Worked example: distance to the site's neighbours, substitution energy and change in volume per atom of indium-doped crystals

We start from 9 indium-doped crystals. For each of them the table gives the distance to the site's neighbours, substitution energy and change in volume per atom, calculated at the PET-OMat-S level with UPET.

\begin{tabular}{lrrrrr}
\hline
crystal & crystal structure & defect & mean distance to neighbours (Å) & substitution energy (eV) & change in volume (\%) \\
\hline
MgZnO2 & P4/mmm & In-doped, cell of 32 atoms & 2.23 & 4.4 & 3.992 \\
GaBP2 & R3m & In-doped, cell of 28 atoms & 2.44 & 1.3 & 1.965 \\
AlGaBAs3 & P3m1 & In-doped, cell of 54 atoms & 2.57 & 0.7 & 0.959 \\
SiGe & P-6m2 & In-doped, cell of 36 atoms & 2.58 & 0.9 & 1.736 \\
Ge & R-3 & In-doped, cell of 32 atoms & 2.75 & 0.4 & 1.419 \\
AlGa5Sb6 & Cm & In-doped, cell of 24 atoms & 2.81 & 0.2 & 1.700 \\
Ta & bcc & In-doped, cell of 32 atoms & 2.94 & 0.5 & 0.552 \\
SnSe & rock salt & In-doped, cell of 32 atoms & 3.04 & 0.0 & -0.279 \\
Y3Ti3Al2C2 & P4mm & In-doped, cell of 30 atoms & 3.19 & -0.2 & 0.552 \\
\hline
\end{tabular}

The distance to the site's neighbours ranges from 2.23 Å for In-doped MgZnO2 to 3.19 Å for In-doped Y3Ti3Al2C2. Compare the substitution energy with the distance to the site's neighbours: where the first is higher, the second is usually smaller. In-doped SiGe and In-doped AlGaBAs3 go against this. The substitution energy is higher for In-doped SiGe (0.9 eV) than for In-doped AlGaBAs3 (0.7 eV), whereas the distance to the site's neighbours of In-doped SiGe, 2.58 Å, is larger than that of In-doped AlGaBAs3, 2.57 Å. Each defect is neutral, and its energy is taken with the pure elements as the source and sink of atoms.